## Calculated net spin moment per atom, density of states near the Fermi level, formation energy and mean nearest-neighbour distance of crystals that contain indium

The following table contains the net spin moment per atom, density of states near the Fermi level, formation energy and mean nearest-neighbour distance of 6 crystals that contain indium. None of the values are measured. They were obtained from calculations with PBEsol in VASP.

```
crystal                    net moment per atom (μB)  DOS within 0.2 eV of the Fermi level (states/eV per atom)  formation energy (eV/atom)  mean nearest-neighbour distance (Å)
In2FeF4 (I4/mmm)                                0.6                                                      0.716                       -1.65                               2.2361
InCoO3 (cubic perovskite)                       0.3                                                      0.737                       -0.92                               2.0036
In2CoNi2 (P3m1)                                 0.3                                                      1.158                        0.07                               2.4570
In4Mo (Immm)                                    0.2                                                      0.602                        0.49                               2.7723
TiAlIn2SbAs3 (Cm)                               0.1                                                      0.389                       -0.14                               2.5400
Li4In2CoAg (R3m)                                0.1                                                      0.549                       -0.16                               2.6407
```

Of all the entries, TiAlIn2SbAs3 shows the lowest density of states near the Fermi level and In2CoNi2 the highest, with values of 0.389 states/eV per atom and 1.158 states/eV per atom respectively. In general, the density of states near the Fermi level is higher where the net spin moment per atom is larger, with some exceptions.

Not every pair follows this rule. With 0.6 μB against 0.3 μB, In2FeF4 has a larger net spin moment per atom than In2CoNi2, but its density of states near the Fermi level is lower: 0.716 states/eV per atom compared with 1.158 states/eV per atom. Of the crystals listed, 3 contain cobalt. Their mean density of states near the Fermi level is 0.815 states/eV per atom, while the mean for all others is 0.569 states/eV per atom.